### Calculated outward shift of the neighbours and defect formation energy across point defects in crystals that contain germanium

The outward shift of the neighbours and defect formation energy of 9 point defects in crystals that contain germanium fill the table below. None of these numbers is measured. VASP computes them all with PBEsol.

```
crystal    crystal structure                                               defect  mean outward shift of neighbours (Å)  defect formation energy (eV)
Ge2Sb2Se5                  –           Sb-on-Ge antisite, sheet, cell of 36 atoms                                  0.07                           0.5
Ge2SnSe2S               P3m1                   Se-on-S antisite, cell of 24 atoms                                  0.05                           0.1
W3MoSi7Ge                 Cm     Mo-on-W antisite (site 1 of 3), cell of 36 atoms                                  0.00                          −0.5
Co4Si3Ge                  R3                  Co-on-Ge antisite, cell of 32 atoms                                 −0.03                           1.3
GeSn3O8                 P2/m            O vacancy (site 1 of 4), cell of 23 atoms                                 −0.04                           4.2
WSiGe                   Cmcm                          W vacancy, cell of 35 atoms                                 −0.05                           2.2
SiGe5N8                  I-4  N vacancy (next to 2 Ge and 1 Si), cell of 27 atoms                                 −0.06                           3.5
Si6GeC5                   R3            C vacancy (site 3 of 3), cell of 23 atoms                                 −0.10                           3.1
HfGe5N8                  I-4  N vacancy (next to 2 Ge and 1 Hf), cell of 27 atoms                                 −0.18                           1.6
```

The Sb-on-Ge antisite in Ge2Sb2Se5 has the largest outward shift of the neighbours in the table, 0.07 Å, while the N vacancy in HfGe5N8 has the smallest, −0.18 Å. The table shows an opposing tendency: a larger outward shift of the neighbours usually goes with a lower defect formation energy. With an outward shift of the neighbours of −0.04 Å, the O vacancy in GeSn3O8 outranks the N vacancy in HfGe5N8 at −0.18 Å. Its defect formation energy, however, comes out higher: 4.2 eV for the O vacancy in GeSn3O8 against 1.6 eV for the N vacancy in HfGe5N8. The defects are neutral, and their energies refer to atoms exchanged with the pure elements.